A comparison of mean nearest-neighbour distance, density and effective electron mass for crystals that contain niobium

For this report, the mean nearest-neighbour distance, density and effective electron mass of 11 crystals that contain niobium were calculated with PBEsol using GPAW 26.7.0, and the results are collected in the following table.

```
crystal,structure,mean nearest-neighbour distance (Å),density (g/cm³),electron mass (mₑ)
NbCoPb,half-Heusler,2.5876,11.176,1.351
Nb2Pd3Se8,Pbam,2.4665,6.580,0.488
NaNbS3,R3c,2.3913,3.360,0.389
K3Ta2NbO9,P4/mmm,2.1563,6.253,0.396
NaSrHfNbO6,F-43m,2.1551,6.061,0.479
NaCaHfNbO6,F-43m,2.1458,5.533,0.479
KNaTaNbO6,Pmmm,2.1433,5.755,0.389
Rb2TaNbO6,Pmm2,2.0960,6.766,0.494
NbInC2,P6_3mc,2.0464,6.418,0.481
YScTaNbO8,P2,1.9551,6.224,2.127
TaNbO5,I4mm,1.8988,4.480,0.381
```

In most cases, the crystals with a larger effective electron mass are also the ones whose density is higher, so the two properties tend to rise together. An example that breaks the trend is YScTaNbO8, whose effective electron mass of 2.127 mₑ is larger than the 0.488 mₑ of Nb2Pd3Se8, but whose density of 6.224 g/cm³ is lower than the 6.580 g/cm³ of Nb2Pd3Se8. The two ends of the range of effective electron mass are YScTaNbO8, with the largest effective electron mass of 2.127 mₑ, and TaNbO5, with the smallest effective electron mass of 0.381 mₑ.